This table collects calculated mean nearest-neighbour distance and density for 13 crystals that contain aluminium, obtained with SevenNet-0 in SevenNet 0.13.0. The column for mean atomic mass is derived from the formula alone.

```
crystal,structure,mean nearest-neighbour distance (Å),mean atomic mass (u),density (g/cm³)
Zr3Hf4Al,P-6m2,3.099,126.8,9.59
Al4Ni3Ag,R-3m,2.586,49.0,5.86
Al2B2SbP3,Cm,2.128,36.3,3.45
V4AlS8,F-43m,2.295,37.5,3.53
YAl4GaN6,P3m1,1.937,29.2,4.04
ScAl2InCd2O8,Pm,2.004,40.5,5.38
Zr3HfAl12,Amm2,2.832,48.5,4.63
MnAl2Ni,P4/mmm,2.518,41.9,5.67
Sc3AlO6,Cm,1.979,25.8,3.72
CaAlCuSb2,P3m1,2.731,74.8,4.72
MnAl2O4,spinel,1.961,24.7,4.01
Al2BiP,P3m1,2.490,73.5,4.68
NbAl12,Im-3,2.775,32.1,3.14
```

The mean atomic mass generally follows the mean nearest-neighbour distance: a larger mean nearest-neighbour distance mostly comes with a higher mean atomic mass. NbAl12 has a larger mean nearest-neighbour distance than Al2BiP (2.775 Å against 2.490 Å), yet its mean atomic mass is lower: 32.1 u against 73.5 u. With 2.731 Å and 2.775 Å, the mean nearest-neighbour distance of CaAlCuSb2 and NbAl12 is almost equal. Their mean atomic mass differs clearly, 74.8 u for CaAlCuSb2 and 32.1 u for NbAl12.